Volume per atom and density across crystals that contain sulfur

This table brings together 14 crystals that contain sulfur and reports their volume per atom and density, which we compute with PBE+D3(BJ) in VASP 6.6.1. The calculations play no part in the mean atomic mass, which the formula already gives.

```
crystal  structure  mean atomic mass (u)  volume per atom (Å³)  density (g/cm³)
CdS           P3m1                  72.2                  28.1             4.27
PbS        WC type                 119.6                  26.3             7.57
BaZrS3        Pnma                  64.9                  24.6             4.38
LaS      rock salt                  85.5                  24.6             5.78
SnS      rock salt                  75.4                  23.9             5.24
EuS      rock salt                  92.0                  23.8             6.42
Sb2S3         Pnma                  67.9                  23.4             4.82
SnS           Cmcm                  75.4                  23.4             5.36
MgS             P1                  28.2                  22.2             2.11
HgS      rock salt                 116.3                  20.8             9.29
TmS      rock salt                 100.5                  20.7             8.05
CdS      rock salt                  72.2                  20.0             5.99
WS2             P1                  82.7                  17.4             7.90
Li3HS        Pm-3m                  10.8                  10.0             1.79
```

As a rule, the crystals with the higher mean atomic mass also show the higher density. Compare PbS with TmS: the mean atomic mass of PbS, 119.6 u, exceeds that of TmS, 100.5 u, yet the density of PbS, 7.57 g/cm³, is lower than the 8.05 g/cm³ of TmS. PbS has heavier atoms than TmS and is still the less dense crystal. Each atom occupies 26.3 Å³ on average, compared with 20.7 Å³, and this accounts for the difference. Of all entries, HgS shows the highest density (9.29 g/cm³), while Li3HS shows the lowest (1.79 g/cm³).